Table of distance to the site's neighbours and change in volume per atom for point defects in crystals that contain sulfur

Listed are 10 point defects in crystals that contain sulfur. For each, distance to the site's neighbours and change in volume per atom were calculated with r2SCAN+SOC, using the unnamed code.

```json
[
  {"crystal": "ZnS", "crystal structure": "zinc blende", "defect": "N-doped, cell of 32 atoms", "mean distance to neighbours (Å)": 1.9534, "change in volume (%)": -3.275},
  {"crystal": "Cu2S", "crystal structure": "Cmcm", "defect": "P-doped, cell of 24 atoms", "mean distance to neighbours (Å)": 2.2193, "change in volume (%)": -0.138},
  {"crystal": "Cu2ZnSnS4", "crystal structure": "I-4", "defect": "Ga-doped, cell of 40 atoms", "mean distance to neighbours (Å)": 2.3114, "change in volume (%)": 2.273},
  {"crystal": "PtS", "crystal structure": "P4_2/mmc", "defect": "Pd-doped, cell of 32 atoms", "mean distance to neighbours (Å)": 2.3337, "change in volume (%)": 0.074},
  {"crystal": "CuInS2", "crystal structure": "P-4m2", "defect": "25% Zn", "mean distance to neighbours (Å)": 2.3540, "change in volume (%)": -3.304},
  {"crystal": "Ir3S8", "crystal structure": "R-3", "defect": "Se-doped, cell of 33 atoms", "mean distance to neighbours (Å)": 2.4188, "change in volume (%)": 1.064},
  {"crystal": "CdS", "crystal structure": "zinc blende", "defect": "Sc-doped, cell of 32 atoms", "mean distance to neighbours (Å)": 2.4674, "change in volume (%)": 0.970},
  {"crystal": "InS", "crystal structure": "Pnnm", "defect": "25% Te", "mean distance to neighbours (Å)": 2.7311, "change in volume (%)": -6.087},
  {"crystal": "HgS", "crystal structure": "zinc blende", "defect": "12.5% Cl", "mean distance to neighbours (Å)": 2.8688, "change in volume (%)": 3.877},
  {"crystal": "NbTl3S4", "crystal structure": "I-43m", "defect": "16.7% Hg", "mean distance to neighbours (Å)": 2.9334, "change in volume (%)": -2.993}
]
```

The values of distance to the site's neighbours give no clear indication of change in volume per atom here. The largest value of change in volume per atom belongs to HgS with 12.5% Cl (3.877 %), the smallest to InS with 25% Te (−6.087 %).